# Results for crystals of three elements: formation energy and mean nearest-neighbour distance

Calculated with PET-OMat-S in UPET, the formation energy and mean nearest-neighbour distance of 15 crystals of three elements are collected in the table below.

| crystal | structure | formation energy (eV/atom) | mean nearest-neighbour distance (Å) |
|---|---|---|---|
| Lu3Sc5Te | P-62m | −0.2665 | 3.12 |
| TlAgI2 | I4/mcm | −0.5572 | 3.10 |
| Ge8Te7S | Pmmm | −0.0741 | 2.92 |
| CdAuSn2 | P-3m1 | −0.0972 | 2.87 |
| Ti3AlRu2 | P4/mmm | −0.5871 | 2.67 |
| NiIrW2 | Pmmm | −0.1105 | 2.66 |
| HfTiRu3 | P4mm | −0.1784 | 2.65 |
| Ta3NbP4 | Pmm2 | −0.9404 | 2.54 |
| Ni2RhRu | P3m1 | 0.1011 | 2.53 |
| MnHgS2 | P-4m2 | −0.3417 | 2.47 |
| Y2ScN3 | Immm | −1.7987 | 2.36 |
| Pd4TeS7 | R3 | −0.2119 | 2.26 |
| Ga2AsN | P3m1 | −0.0766 | 2.12 |
| CoNi3B4 | Pm | −0.2669 | 1.96 |
| Si3Ge3N8 | Pm | −0.6182 | 1.77 |

In these data, mean nearest-neighbour distance and formation energy do not appear to be related in any clear way. Of the crystals in the table, 3 contain nitrogen. Their mean formation energy is −0.8312 eV/atom, while the remaining ones average −0.2942 eV/atom.